### Crystals that contain niobium: Young's modulus, mean nearest-neighbour distance and bulk modulus

Here are 7 crystals that contain niobium, with their Young's modulus, mean nearest-neighbour distance and bulk modulus as calculated with rev-vdW-DF2 using CP2K. Unlike the other columns, the mean atomic mass needs no calculation, since the formula alone fixes it.

| crystal | structure | Young's modulus (GPa) | mean nearest-neighbour distance (Å) | mean atomic mass (u) | bulk modulus (GPa) |
|---|---|---|---|---|---|
| ScNbN2Cl2 | P-6m2 | 70 | 2.16 | 39.46 | 57.4 |
| ScNbBr2N2 | P-6m2 | 73 | 2.22 | 54.28 | 56.6 |
| NbS2 | CdI2 type | 86 | 2.49 | 52.34 | 49.9 |
| NbWMo2S8 | Pmm2 | 99 | 2.43 | 60.43 | 64.0 |
| Ta3Nb | Fm-3m | 163 | 2.86 | 158.94 | 191.1 |
| TaNbP2 | Imm2 | 288 | 2.54 | 83.95 | 198.6 |
| HfNbC2 | P4/mmm | 494 | 2.27 | 73.85 | 275.5 |

As a rule, mean nearest-neighbour distance and mean atomic mass rise together in this table. NbS2 and HfNbC2 go against this tendency. NbS2 has the larger mean nearest-neighbour distance (2.49 Å against 2.27 Å), yet its mean atomic mass is lower than that of HfNbC2: 52.34 u compared with 73.85 u.

Whether all of these crystals can be made is a question such calculations do not answer, and a few exist only on paper.